Each of the 10 crystals of four elements in the table has been treated with r2SCAN in the unnamed plane-wave code, and the band gap and mean nearest-neighbour distance given there are the results of these calculations.

| crystal | structure | band gap (eV) | mean nearest-neighbour distance (Å) |
|---|---|---|---|
| TiTa2SiC4 | P3m1 | 0.0 | 1.9920 |
| TaMoSi2Ge2 | Amm2 | 0.0 | 2.6744 |
| Hf2NbVN4 | P-1 | 0.0 | 2.1233 |
| Ba3TiTa2O9 | P-3m1 | 0.0 | 2.1855 |
| TiNbAl12W2 | Pmmm | 0.0 | 2.6853 |
| Hg6Te3SeS2 | Pmmm | 0.0 | 2.9000 |
| Zn2Si2Sb3As | C2 | 0.8 | 2.4868 |
| Ba3ZnP2O | P4/mmm | 0.8 | 2.4906 |
| Al6SbAsP4 | C222 | 1.5 | 2.4142 |
| ZnBeTeSe | Ima2 | 2.0 | 2.3741 |

Ordering the crystals by mean nearest-neighbour distance does not bring any clear order into their values of band gap. The largest mean nearest-neighbour distance in the table, 2.9000 Å, belongs to Hg6Te3SeS2, whereas TiTa2SiC4 has the smallest, 1.9920 Å.

These results do not settle whether every crystal in the list can be made, and some of them have been described only on paper.